Work function, mean nearest-neighbour distance and density of states near the Fermi level for films that contain titanium

The work function, mean nearest-neighbour distance and density of states near the Fermi level of 8 films that contain titanium were calculated with PBE in GPAW 26.7.0 and are listed below.

```
crystal          crystal structure                     film  work function (eV)  mean nearest-neighbour distance (Å)  DOS within 0.2 eV of the Fermi level (states/eV per atom)
Hf2TiN3(001)                I4/mmm                   20.2 Å                2.31                                 2.18                                                        0.4
Ti2ZnSi(110)                  Pmmm                    4.5 Å                4.49                                 2.64                                                        1.2
ZrTiGe2(010)                  Amm2                    3.9 Å                3.95                                 2.69                                                        1.3
TiTa4(111)                       –  10 Å, Ti at the surface                3.46                                 2.71                                                        1.4
TiVGe4(110)                   F222                    6.5 Å                4.32                                 2.53                                                        0.7
TiTaSi2Ge2(100)                 C2                    6.5 Å                4.28                                 2.60                                                        0.6
Ti2NbCu3(11-20)                  –   8 Å, Nb at the surface                3.74                                 2.53                                                        1.1
TiNiCu(110)                   I4mm                    6.6 Å                4.46                                 2.49                                                        0.8
```

- The mean nearest-neighbour distance is largest for TiTa4(111) (2.71 Å) and smallest for Hf2TiN3(001) (2.18 Å).
- In most cases, the crystal with the higher density of states near the Fermi level also has the larger mean nearest-neighbour distance.
- TiNiCu(110) and TiTaSi2Ge2(100) go against this. TiNiCu(110) has the higher density of states near the Fermi level (0.8 states/eV per atom against 0.6 states/eV per atom), yet its mean nearest-neighbour distance is smaller: 2.49 Å against 2.60 Å.